## The maximum zone-centre phonon frequency without LO shift and minimum direct gap of crystals of space group Pmn2_1

Here are 17 crystals of space group Pmn2_1 with their maximum zone-centre phonon frequency without LO shift and minimum direct gap. None of these numbers were measured. They come from PBEsol calculations run in VASP.

```
crystal,"max. phonon at Γ, no LO shift (cm⁻¹)",minimum direct gap (eV)
ScHO2,2640.50,4.5
LiAgH2,1303.91,1.8
PbSO4,1062.63,4.2
Li3VO4,843.63,4.1
AlGaS3,562.27,1.4
AgAsF4,548.91,2.2
Si3Ge,493.66,0.5
AlInP2,425.24,1.5
LiBiTeSe,420.52,1.0
FeSeS,411.71,1.0
FeAsCl,377.30,0.4
MgZnSe2,295.72,1.8
FeAsI,287.93,0.6
Cd2SeS,283.89,0.7
OsSnSe,277.61,0.9
MgZnTe2,267.08,1.7
FeSbI,263.28,0.4
```

Sort the crystals by maximum zone-centre phonon frequency without LO shift, and the minimum direct gap mostly climbs along with it. Si3Ge and MgZnTe2 go against the trend. The maximum zone-centre phonon frequency without LO shift is 493.66 cm⁻¹ for Si3Ge and 267.08 cm⁻¹ for MgZnTe2. But the minimum direct gap is 0.5 eV for Si3Ge and 1.7 eV for MgZnTe2, so it is smaller for Si3Ge. The same happens with FeAsCl and OsSnSe. Of the two, FeAsCl has the higher maximum zone-centre phonon frequency without LO shift (377.30 cm⁻¹ against 277.61 cm⁻¹). Its minimum direct gap, though, is smaller: 0.4 eV against 0.9 eV. ScHO2 has the highest maximum zone-centre phonon frequency without LO shift in the table, at 2640.50 cm⁻¹. FeSbI has the lowest, at 263.28 cm⁻¹. Group the crystals by whether they contain oxygen. The 3 that do have a mean maximum zone-centre phonon frequency without LO shift of 1515.59 cm⁻¹. The others have 444.22 cm⁻¹.